The table lists maximum atomic spin moment and band gap for 6 sheets that contain nickel, calculated at the r2SCAN level with the unnamed code. The geometries were relaxed with PBEsol prior to these calculations.

| crystal | max. spin moment of an atom (μB) | band gap (eV) |
|---|---|---|
| Mn2NiPtCl8 | 4.35 | 1.0 |
| NiPd5Br2 | 1.35 | 0.0 |
| CoNiO4 | 0.88 | 0.2 |
| MnNiCl4 | 4.40 | 1.6 |
| NiCuO4 | 0.45 | 0.0 |
| NiPO3 | 1.66 | 2.3 |

Crystals with a larger band gap mostly have a larger maximum atomic spin moment as well, though not without exception. Compare CoNiO4 with NiPd5Br2: the band gap is 0.2 eV against 0.0 eV, while the maximum atomic spin moment is 0.88 μB against 1.35 μB, so the maximum atomic spin moment of CoNiO4 is smaller despite its larger band gap.

Averaged over the 3 crystals that contain oxygen, the maximum atomic spin moment is 1.00 μB, compared with 3.37 μB for the rest. The maximum atomic spin moment ranges from 0.45 μB for NiCuO4 to 4.40 μB for MnNiCl4.